Calculated with PET-OMAD-S in UPET, the density, formation energy and volume per atom of 12 crystals that contain gold are listed here. The mean atomic mass column follows directly from each formula.

```
crystal        structure  density (g/cm³)  mean atomic mass (u)  formation energy (eV/atom)  volume per atom (Å³)
AuPb2             I4/mcm           13.356                203.79                       -0.07                25.337
BaSrAu10          P6/mmm           14.457                182.89                       -0.42                21.006
InAu3              Fm-3m           16.323                176.43                       -0.09                17.948
AuHgTeI             Pmma            8.400                163.01                       -0.12                32.225
CuAu2           P6_3/mmc           16.573                152.50                        0.01                15.279
AuSn3         Cu3Au type            9.701                138.28                        0.02                23.669
ZrInAu      half-Heusler           10.118                134.34                       -0.52                22.046
AuPd3               Cmmm           14.168                129.06                       -0.04                15.126
In3Ag3AuSb          Pmm2            9.764                123.35                       -0.01                20.977
LaAu2Si2          I4/mmm           10.277                117.80                       -0.71                19.034
Ag2AuCl3           P-3m1            7.112                 86.51                       -0.19                20.199
K5AuAsP           P6_3mc            3.173                 62.29                       -0.40                32.603
```

Density and volume per atom tend to move in opposite directions in this table. AuPb2 and Ag2AuCl3 go against this tendency. The density of AuPb2 is 13.356 g/cm³ and that of Ag2AuCl3 is 7.112 g/cm³, but the volume per atom of AuPb2, 25.337 Å³, is larger than that of Ag2AuCl3, 20.199 Å³.

The higher density of AuPb2 compared with Ag2AuCl3, despite its larger volume per atom, comes from heavier atoms: a mean atomic mass of 203.79 u against 86.51 u. K5AuAsP has the largest volume per atom in the table, 32.603 Å³. The smallest belongs to AuPd3, with 15.126 Å³.